## Density, estimated Vickers hardness, mean nearest-neighbour distance and Poisson's ratio across a set of elemental crystals

Listed below are density, estimated Vickers hardness, mean nearest-neighbour distance and Poisson's ratio of 7 elemental crystals. Every value was calculated with PBEsol using SIESTA 5.4.2.

```json
[
  {"crystal": "C", "structure": "diamond", "density (g/cm³)": 3.5, "estimated Vickers hardness (GPa)": 77.5, "mean nearest-neighbour distance (Å)": 1.550, "Poisson's ratio": 0.0768},
  {"crystal": "Si", "structure": "Ia-3", "density (g/cm³)": 2.6, "estimated Vickers hardness (GPa)": 9.0, "mean nearest-neighbour distance (Å)": 2.349, "Poisson's ratio": 0.2259},
  {"crystal": "Si", "structure": "P6_3/mmc", "density (g/cm³)": 2.3, "estimated Vickers hardness (GPa)": 8.8, "mean nearest-neighbour distance (Å)": 2.361, "Poisson's ratio": 0.2368},
  {"crystal": "Si", "structure": "Cmcm", "density (g/cm³)": 2.1, "estimated Vickers hardness (GPa)": 6.9, "mean nearest-neighbour distance (Å)": 2.349, "Poisson's ratio": 0.2605},
  {"crystal": "Si", "structure": "I4/mmm", "density (g/cm³)": 2.2, "estimated Vickers hardness (GPa)": 6.7, "mean nearest-neighbour distance (Å)": 2.352, "Poisson's ratio": 0.2746},
  {"crystal": "Ge", "structure": "Ia-3", "density (g/cm³)": 5.6, "estimated Vickers hardness (GPa)": 5.9, "mean nearest-neighbour distance (Å)": 2.474, "Poisson's ratio": 0.2460},
  {"crystal": "Sn", "structure": "P6_3/mmc", "density (g/cm³)": 5.6, "estimated Vickers hardness (GPa)": 3.4, "mean nearest-neighbour distance (Å)": 2.838, "Poisson's ratio": 0.2715}
]
```

With 0.2746, Si (I4/mmm) has the highest Poisson's ratio in the table, while C has the lowest, 0.0768. As a rule, a higher estimated Vickers hardness goes with a lower Poisson's ratio in this table. Si (Cmcm) runs against this: its estimated Vickers hardness is higher than that of Ge (6.9 GPa against 5.9 GPa), yet its Poisson's ratio, 0.2605, is higher than the 0.2460 of Ge.